### Calculated values of band gaps for crystals of space group I-4m2

Calculations with AM05 in Quantum ESPRESSO 7.5 yield the band gaps for 9 crystals of space group I-4m2. These values make up the table. Before these calculations, the structures were relaxed with r2SCAN. The mean atomic mass in the table comes from the chemical formula, not from the calculations.

```
crystal      mean atomic mass (u)  band gap (eV)
GeBi2Te4                      143          0.000
MgZn4O5                        37          1.040
TaAlSiGeO8                     36          3.717
Ti3NiPt2Ge3                    90          0.698
Sc2GeTe4                       96          0.152
KAlF4                          24          6.724
LaTaSiGeO8                     46          3.060
Zn4CdO5                        45          0.264
In3AsP2                        80          0.175
```

The band gap and the mean atomic mass broadly run in opposite directions. Ti3NiPt2Ge3 and Zn4CdO5 form an exception. The band gap of Ti3NiPt2Ge3 (0.698 eV) is larger than that of Zn4CdO5 (0.264 eV). Even so, the mean atomic mass of Ti3NiPt2Ge3 (90 u) is higher than that of Zn4CdO5 (45 u). The band gap ranges from 0.000 eV for GeBi2Te4 to 6.724 eV for KAlF4.